# The gap between filled and empty levels and maximum atomic spin moment of point defects in crystals that contain germanium

This table gives 6 point defects in crystals that contain germanium and their gap between filled and empty levels and maximum atomic spin moment. All values come from PBE calculations run in VASP. Before the calculations, all structures were relaxed with PBEsol.

\begin{tabular}{lrrrr}
\hline
crystal & crystal structure & defect & gap between filled and empty levels (eV) & max. spin moment of an atom (μB) \\
\hline
Ge3Sn & P6\_3mc & Ge vacancy (next to 3 Ge and 1 Sn), cell of 31 atoms & 0.0 & 0.00 \\
ZnGeN2 & R3m & Si-doped, −0.8\% biaxial strain in the (0001) plane, cell of 28 atoms & 0.0 & 0.20 \\
Ge3N4 & I-43d & N vacancy, cell of 27 atoms & 0.0 & 0.10 \\
CrGeTe3 & – & Sb-doped, sheet, cell of 30 atoms & 0.1 & 2.98 \\
GeO2 & P4\_2/mnm & P-doped, −2\% biaxial strain in the (001) plane, cell of 24 atoms & 0.4 & 0.36 \\
GeC3O8 & C2 & 6.25\% N & 0.5 & 0.52 \\
\hline
\end{tabular}

The maximum atomic spin moment ranges from 0.00 μB for the Ge vacancy in Ge3Sn to 2.98 μB for Sb-doped CrGeTe3. Crystals with a larger gap between filled and empty levels mostly have a larger maximum atomic spin moment as well. Compare P-doped GeO2 and Sb-doped CrGeTe3. The gap between filled and empty levels is 0.4 eV for P-doped GeO2 and 0.1 eV for Sb-doped CrGeTe3. The maximum atomic spin moment is 0.36 μB for P-doped GeO2 and 2.98 μB for Sb-doped CrGeTe3. So P-doped GeO2 has the larger gap between filled and empty levels but the smaller maximum atomic spin moment.